For 7 point defects in crystals that contain oxygen, the gap between filled and empty levels and maximum atomic spin moment were calculated with PBEsol using GPAW, and the results are collected in the table below. Structural relaxation was carried out separately, with r2SCAN, before the present calculations were run.

| crystal | crystal structure | defect | gap between filled and empty levels (eV) | max. spin moment of an atom (μB) |
|---|---|---|---|---|
| CoH4Cl2O2 | C2/m | 12.5% Te | 0.04 | 2.472 |
| Zr2HfTiO8 | I-42m | Zr vacancy, cell of 23 atoms | 0.00 | 0.417 |
| Ti3SnO8 | Immm | 12.5% N | 0.17 | 0.287 |
| SiO2 | C2 | 6.25% N | 0.45 | 0.287 |
| Ta3VO10 | Pm | 10% N | 0.00 | 0.285 |
| SrSnO3 | Imma | 16.7% P | 0.00 | 0.284 |
| NaMgBO3 | C2/c | 25% Ge | 0.37 | 0.147 |

In this table the gap between filled and empty levels and the maximum atomic spin moment vary without any obvious connection to one another.